The table holds calculated volume per atom, Poisson's ratio, Young's modulus and Debye temperature. It covers 10 crystals of three elements. The calculations used MACE-MPA-0 in MACE 0.3.16.

```
crystal            volume per atom (Å³)  Poisson's ratio  Young's modulus (GPa)  elastic Debye temperature (K)
TiAlRu2 (Heusler)                14.251            0.276                  266.9                          492.3
GaIn3As4 (Pm-3m)                 22.450            0.312                   74.0                          244.0
HfSn3Se8 (Cmmm)                  26.802            0.397                   24.9                          136.9
AlCuO2 (P6_3/mmc)                10.317            0.308                  193.4                          592.2
NiCu2Hg (P4/mmm)                 13.925            0.333                  124.6                          279.6
ZrTiC2 (P4/mmm)                  11.921            0.206                  416.0                          793.3
PdPtAs4 (P-1)                    20.417            0.305                  116.4                          284.8
La3YCl12 (P-6)                   26.675            0.287                   44.3                          242.2
GaInSb2 (P-4m2)                  32.859            0.298                   54.6                          204.7
Co2NiAg (P4/mmm)                 12.684            0.309                  189.0                          397.6
```

Of all entries, ZrTiC2 has the highest Debye temperature: 793.3 K. At the other end is HfSn3Se8, with 136.9 K. In most cases a higher Debye temperature goes with a higher Young's modulus. This is a tendency, not a law. Compare AlCuO2 and TiAlRu2. The Debye temperature of AlCuO2 is higher: 592.2 K against 492.3 K. But its Young's modulus is lower: 193.4 GPa against 266.9 GPa.